For 10 crystals of space group P-4m2, we calculated the band gaps with MGGAC, using VASP 6.6.1. The results are collected in the table below. The calculations start from structures that had been relaxed with r2SCAN. Unlike the other columns, the mean atomic mass is fixed by the formula and was not calculated.

```
crystal  band gap (eV)  mean atomic mass (u)
Ge3Pb             0.00                106.27
Si7C              0.26                 26.08
HgPbTe2           0.60                165.75
HgPbSe2           0.82                141.43
Si7Sn             0.90                 39.41
ZnSnAs2           0.94                 83.48
Ga2SbP            1.07                 73.05
HgCdTe2           1.17                142.05
Si7Ge             1.19                 33.65
YCuS2             1.81                 54.14
```

The band gap ranges from 0.00 eV for Ge3Pb to 1.81 eV for YCuS2. The mean atomic mass does not follow the band gap in any evident way here. The 3 crystals that contain lead have a mean band gap of 0.47 eV, the others one of 1.05 eV.